**Notes on maximum zone-centre phonon frequency without LO shift, transverse speed of sound and elastic constant C33 of crystals that contain samarium**

This table holds the maximum zone-centre phonon frequency without LO shift, transverse speed of sound and elastic constant C33 of 9 crystals that contain samarium, calculated with PET-OMat-S in UPET.

| crystal | structure | max. phonon at Γ, no LO shift (cm⁻¹) | transverse speed of sound (km/s) | C33 (GPa) |
|---|---|---|---|---|
| SmTi2AlN | P4/mmm | 544 | 3.3 | 239.73 |
| NaSmNi4Si2 | P-6m2 | 378 | 2.4 | 84.12 |
| SmCoPF | P4/nmm | 374 | 3.2 | 196.44 |
| Sm2TeS2 | P-3m1 | 266 | 1.9 | 82.32 |
| NaSmS2 | P4/mmm | 260 | 2.8 | 183.55 |
| SmInRh2Bi | I4mm | 219 | 1.3 | 104.01 |
| SmLuTe2 | R-3m | 148 | 1.6 | 74.49 |
| SmBiTe | P4/nmm | 119 | 1.8 | 82.74 |
| LaSm | R-3m | 79 | 1.4 | 49.37 |

Of all entries, SmTi2AlN comes out with the highest elastic constant C33 (239.73 GPa). The lowest elastic constant C33 is that of LaSm, at 49.37 GPa. On the whole, the maximum zone-centre phonon frequency without LO shift is higher where the elastic constant C33 is higher. NaSmS2 and NaSmNi4Si2 go against this. NaSmS2 has the higher elastic constant C33 of the two, 183.55 GPa compared with 84.12 GPa, but its maximum zone-centre phonon frequency without LO shift, 260 cm⁻¹, is lower than the 378 cm⁻¹ of NaSmNi4Si2. Mean elastic constant C33: 79.85 GPa for the 3 crystals that contain tellurium, 142.87 GPa for the others.